## Films with (11-20) faces: net spin moment per atom, work function and density of states near the Fermi level

Below are PBE results for 7 films with (11-20) faces. The calculations were run in Quantum ESPRESSO and give the net spin moment per atom, work function and density of states near the Fermi level of each crystal.

```
crystal          crystal structure                     film  net moment per atom (μB)  work function (eV)  DOS within 0.2 eV of the Fermi level (states/eV per atom)
Ni2Pd(11-20)                     –   8 Å, Pd at the surface                       0.6                 4.8                                                      1.976
NiPd(11-20)                   R-3m                    5.4 Å                       0.6                 4.7                                                      1.807
Ni3Ir(11-20)                  R-3m                    7.8 Å                       0.6                 4.6                                                      1.825
CoRh(11-20)                WC type                    5.3 Å                       1.5                 4.5                                                      1.270
FePd(11-20)                WC type                    6.8 Å                       1.7                 4.4                                                      0.925
Co2Rh(11-20)             CdI2 type                    6.5 Å                       1.4                 4.4                                                      1.296
Zr3Hf2Fe(11-20)                  –  10 Å, Fe at the surface                       0.0                 3.4                                                      1.127
```

Of all crystals listed, Ni2Pd(11-20) has the largest work function (4.8 eV). Zr3Hf2Fe(11-20) has the smallest work function (3.4 eV). In this table, work function and density of states near the Fermi level mostly rise together. A few crystals may depart from this. An example against the trend is NiPd(11-20). Its work function of 4.7 eV exceeds the 4.6 eV of Ni3Ir(11-20). Its density of states near the Fermi level of 1.807 states/eV per atom is nonetheless lower than that of Ni3Ir(11-20), which is 1.825 states/eV per atom. 3 crystals in the table contain nickel. Their mean work function is 4.7 eV. The remaining crystals average 4.2 eV.